Crystals that contain nitrogen: formation energy and density of states near the Fermi level

Calculations with PBEsol in SIESTA 5.4.2 give the formation energy and density of states near the Fermi level shown here. The set holds 10 crystals that contain nitrogen. One column is different. The mean atomic mass comes from the formula, not from the calculations.

```
crystal           formation energy (eV/atom)  DOS within 0.2 eV of the Fermi level (states/eV per atom)  mean atomic mass (u)
TiNb2N3 (I4/mmm)                     −1.6473                                                        0.5                 45.95
ZrTiN (Pmn2_1)                       −1.5262                                                        0.5                 51.03
ZrV4N5 (Immm)                        −1.4939                                                        0.7                 36.50
Nb4VN5 (I4/mmm)                      −1.3873                                                        0.5                 49.26
Mg2MoN2F (P-6m2)                     −1.3694                                                        0.3                 31.93
ZrHfMo2N4 (P2/m)                     −1.3216                                                        0.3                 64.71
Hf4CN (Cmmm)                         −1.1135                                                        0.5                123.33
RbScNiN2 (P-4m2)                     −0.7731                                                        0.2                 43.43
AlGa3PN3 (Cm)                        −0.6175                                                        0.0                 38.64
Zn3N2 (I4/mmm)                        0.0257                                                        0.1                 44.83
```

Density of states near the Fermi level spans from 0.0 states/eV per atom for AlGa3PN3 to 0.7 states/eV per atom for ZrV4N5. So ZrV4N5 has the highest density of states near the Fermi level and AlGa3PN3 the lowest density of states near the Fermi level. Formation energy and density of states near the Fermi level tend to move in opposite directions. Where the formation energy is higher, the density of states near the Fermi level is mostly lower. One exception is ZrV4N5 compared with TiNb2N3. The formation energy of ZrV4N5 is higher (−1.4939 eV/atom against −1.6473 eV/atom). Its density of states near the Fermi level, 0.7 states/eV per atom, is still higher than the 0.5 states/eV per atom of TiNb2N3. Of the crystals listed, 3 contain zirconium. On average their density of states near the Fermi level is 0.5 states/eV per atom, against 0.3 states/eV per atom for the rest.